Listed are 11 crystals of space group P-43m together with their lattice parameter a and band gap. The numbers come from calculations with PBEsol, run in VASP 6.6.1.

```
crystal    a (Å)  band gap (eV)
Si3N4     4.1058           2.61
GaAl3N4   4.4057           3.32
Ga3AlN4   4.4654           2.31
Si7C      5.1619           0.00
Ga3InP4   5.5484           1.17
HfSi7     5.5974           0.00
ZrSi7     5.6017           0.00
Ga4SbP3   5.6055           0.34
Ga3AlAs4  5.6617           0.76
Ga4SbAs3  5.7726           0.00
Ge7Sn     5.7892           0.00
```

- If you separate out the 3 crystals that contain nitrogen, their mean band gap comes to 2.75 eV. The remaining crystals have a mean of 0.28 eV.
- By and large, the band gap and the lattice parameter a move in opposite directions here: where the band gap is larger, the lattice parameter a is usually smaller.
- There are exceptions, Ga3AlAs4 among them. Its band gap (0.76 eV) is larger than that of Si7C (0.00 eV), while its lattice parameter a (5.6617 Å) is larger than that of Si7C (5.1619 Å).
- A further case is Ga4SbP3 compared with HfSi7: Ga4SbP3 has a larger band gap, 0.34 eV against 0.00 eV, but a lattice parameter a that is larger, 5.6055 Å against 5.5974 Å.